Calculated formation energy and volume per atom of crystals of four elements

Listed below are 7 crystals of four elements together with their formation energy and volume per atom, as calculated with PBE in GPAW. It should be kept in mind that the mean atomic mass follows from the formula alone and is not a computed result.

| crystal | structure | formation energy (eV/atom) | mean atomic mass (u) | volume per atom (Å³) |
|---|---|---|---|---|
| Hg3Pb3Se4S2 | P4mm | -0.281 | 133.61 | 26.423 |
| TiNbW2Si4 | Pmm2 | -0.238 | 77.60 | 15.270 |
| Sn2PbTe2Se | P3m1 | -0.365 | 129.80 | 31.790 |
| MgZn2CdO4 | P-42m | -1.587 | 41.43 | 13.306 |
| AlGaInN3 | P3m1 | -0.451 | 42.26 | 12.869 |
| LaCeNi5Cu5 | Amm2 | -0.258 | 74.19 | 14.787 |
| ZrCdB2O6 | R-3 | -2.474 | 32.12 | 11.261 |

Crystals with a larger volume per atom mostly show a higher mean atomic mass too, even if a few do not follow this pattern. The tendency breaks down for Sn2PbTe2Se and Hg3Pb3Se4S2: Sn2PbTe2Se has the larger volume per atom of the two (31.790 Å³ against 26.423 Å³), yet its mean atomic mass (129.80 u) is lower than that of Hg3Pb3Se4S2 (133.61 u). Of the crystals in the table, Sn2PbTe2Se has the largest volume per atom, at 31.790 Å³, and ZrCdB2O6 the smallest, at 11.261 Å³. One should expect the volumes from PBE to be slightly larger than measured ones. The densities are then slightly too low.